Surface energy, band gap and density of states near the Fermi level across films that contain gallium

Here we have 10 films that contain gallium, and the table gives their surface energy, band gap and density of states near the Fermi level as we calculate them with PBEsol in the unnamed code.

```
crystal,crystal structure,film,surface energy (J/m²),band gap (eV),DOS within 0.2 eV of the Fermi level (states/eV per atom)
GaIn3Te4(010),P-1,7.0 Å,0.5,0.00,0.434
ScGa3C3(11-20),P-6m2,5.1 Å,0.8,0.00,0.228
GaFe3(111),Cu3Au type,6.2 Å,2.2,0.00,1.183
GaMo4Se8(001),F-43m,5.1 Å,0.5,0.00,0.328
ThGa4Co(110),Cmcm,8.0 Å,1.5,0.00,0.618
Ti2Ga(10-10),P6_3/mmc,7.8 Å,2.4,0.00,1.607
Ti2GaC(11-20),P6_3/mmc,7.6 Å,2.6,0.00,0.811
GaPt(110),P2_13,10.4 Å,1.4,0.00,0.369
GaPd2Sb(100),Pmn2_1,3.7 Å,1.1,0.00,0.526
CaGa2(10-10),P6_3/mmc,15.3 Å,1.5,0.00,0.478
```

Surface energy and density of states near the Fermi level tend to move together here: a higher surface energy usually comes with a higher density of states near the Fermi level. One exception shows up with ScGa3C3(11-20) and GaIn3Te4(010): ScGa3C3(11-20) has the higher surface energy (0.8 J/m² against 0.5 J/m²), and still its density of states near the Fermi level is lower, 0.228 states/eV per atom against 0.434 states/eV per atom.